**Calculated work function, maximum atomic spin moment and density of states near the Fermi level of films that contain iron**

Below are the calculated work function, maximum atomic spin moment and density of states near the Fermi level of 12 films that contain iron. All values were obtained with PBEsol in VASP 6.6.1.

```
crystal,crystal structure,film,work function (eV),max. spin moment of an atom (μB),DOS within 0.2 eV of the Fermi level (states/eV per atom)
Ga2Fe3Ru3(110),–,"8 Å, Ru at the surface",4.785,2.3,1.01
FePt(101),P4/mmm,4.4 Å,4.919,3.1,0.99
FeNi4Pd2(100),C2/m,8.5 Å,4.823,3.0,1.35
Sr2FeClO3(100),P4/nmm,7.7 Å,3.657,3.7,0.21
Fe3NiPd(001),–,"13 Å, Pd at the surface",4.726,2.8,0.80
Fe3Co(010),Immm,7.9 Å,4.932,2.7,0.73
Mn2Fe3Ni5(110),–,"9 Å, Mn at the surface",4.459,3.7,0.90
Fe2Ni3(10-11),R-3m,8.5 Å,4.659,2.8,1.08
FeCoNi2(110),P4mm,5.2 Å,4.865,2.9,1.31
FeGe(001),P2_13,11.5 Å,4.475,1.9,0.98
FeTe2(010),–,"9 Å, Te at the surface",4.761,1.4,0.98
Fe2Ni(001),Cmcm,5.1 Å,4.544,2.9,1.11
```

Although Mn2Fe3Ni5(110) and FeGe(001) differ little in work function, with 4.459 eV and 4.475 eV, the maximum atomic spin moment is 3.7 μB for Mn2Fe3Ni5(110) and 1.9 μB for FeGe(001). No consistent relation between the work function and the maximum atomic spin moment is apparent here.